### Calculated substitution energy and distance to the site's neighbours for point defects in crystals that contain aluminium

We use VASP 6.6.1 to calculate, with r2SCAN, the substitution energy and distance to the site's neighbours of 9 point defects in crystals that contain aluminium. The table collects the results.

| crystal | crystal structure | defect | substitution energy (eV) | mean distance to neighbours (Å) |
|---|---|---|---|---|
| Be2AlGaIr4 | R-3m | Ge-doped, cell of 32 atoms | 1.318 | 2.5100 |
| AlTlS2 | P6_3/mmc | Mn-doped, cell of 32 atoms | 1.003 | 2.4729 |
| BaAlSi | P-6m2 | Sr-doped, cell of 24 atoms | 0.071 | 3.5475 |
| Al2Ru | Fddd | Zn-doped, cell of 24 atoms | 1.264 | 2.6389 |
| GaAlAs2 | Cm | Si-doped, cell of 32 atoms | 2.083 | 2.4080 |
| Sc3AlN4 | I4/mmm | Pb-doped, cell of 32 atoms | 5.435 | 2.3946 |
| AlRu | CsCl type | Ag-doped, cell of 32 atoms | 0.567 | 2.6819 |
| Al2PN | P3m1 | Ge-doped, cell of 36 atoms | 2.541 | 2.3387 |
| Al4RhIr | P4/mmm | Mn-doped, cell of 24 atoms | 1.596 | 2.5724 |

The distance to the site's neighbours ranges from 2.3387 Å for Ge-doped Al2PN to 3.5475 Å for Sr-doped BaAlSi. Where the substitution energy is higher, the distance to the site's neighbours tends to be smaller. Mn-doped Al4RhIr and Mn-doped AlTlS2 break the tendency. The substitution energy is higher for Mn-doped Al4RhIr (1.596 eV, against 1.003 eV), while the distance to the site's neighbours is larger for Mn-doped Al4RhIr (2.5724 Å, against 2.4729 Å). These are neutral defects. Their energies use the pure elements as the reservoir for exchanged atoms.